For 8 films with (001) faces, the work function and surface energy given below were calculated with LDA using the unnamed code.

```json
[
  {"crystal": "RuSi(001)", "crystal structure": "P2_13", "film": "11.7 Å", "work function (eV)": 4.919, "surface energy (J/m²)": 2.5},
  {"crystal": "ZnSb2(001)", "crystal structure": "Pa-3", "film": "6.6 Å", "work function (eV)": 4.902, "surface energy (J/m²)": 0.4},
  {"crystal": "Ni3Sn2Sb2(001)", "crystal structure": "C2/m", "film": "5.0 Å", "work function (eV)": 4.715, "surface energy (J/m²)": 0.6},
  {"crystal": "ZnBi(001)", "crystal structure": "Pbca", "film": "12.3 Å", "work function (eV)": 4.346, "surface energy (J/m²)": 0.3},
  {"crystal": "Ti2Ag(001)", "crystal structure": "I4/mmm", "film": "6.0 Å", "work function (eV)": 4.346, "surface energy (J/m²)": 3.0},
  {"crystal": "ScN(001)", "crystal structure": "rock salt", "film": "11.3 Å", "work function (eV)": 3.802, "surface energy (J/m²)": 1.5},
  {"crystal": "Al3Ru2(001)", "crystal structure": "I4/mmm", "film": "21.4 Å", "work function (eV)": 3.434, "surface energy (J/m²)": 1.4},
  {"crystal": "BaGe2Sn(001)", "crystal structure": "Cmcm", "film": "5.2 Å", "work function (eV)": 3.055, "surface energy (J/m²)": 0.6}
]
```

The work function and the surface energy vary here without a clear connection.